Listed below are 8 films with (110) faces with their mean nearest-neighbour distance and surface energy. These are calculated values, obtained with PET-OMat-S in UPET.

```
crystal	crystal structure	film	mean nearest-neighbour distance (Å)	surface energy (J/m²)
In(110)	bcc	8.1 Å	3.2639	0.25
Fe2Ni(110)	I4/mmm	6.9 Å	2.4601	2.48
LaPtGe(110)	I4_1md	7.5 Å	2.6750	0.91
HfNiSi(110)	half-Heusler	10.1 Å	2.4268	2.23
ZrNbCN(110)	P4/mmm	9.0 Å	2.1841	1.14
ScAlAg2(110)	Heusler	9.2 Å	2.8255	1.11
Li2SnPb(110)	Heusler	7.4 Å	3.0117	0.49
Ti(110)	fcc	8.6 Å	2.7971	1.78
```

The surface energy and the mean nearest-neighbour distance tend to move in opposite directions: crystals with a higher surface energy mostly show a smaller mean nearest-neighbour distance. An exception can be seen in Fe2Ni(110), whose surface energy (2.48 J/m²) is higher than that of ZrNbCN(110) (1.14 J/m²), while its mean nearest-neighbour distance (2.4601 Å) is larger than that of ZrNbCN(110) (2.1841 Å). Of the crystals in the table, Fe2Ni(110) has the highest surface energy, at 2.48 J/m², and In(110) has the lowest surface energy, at 0.25 J/m².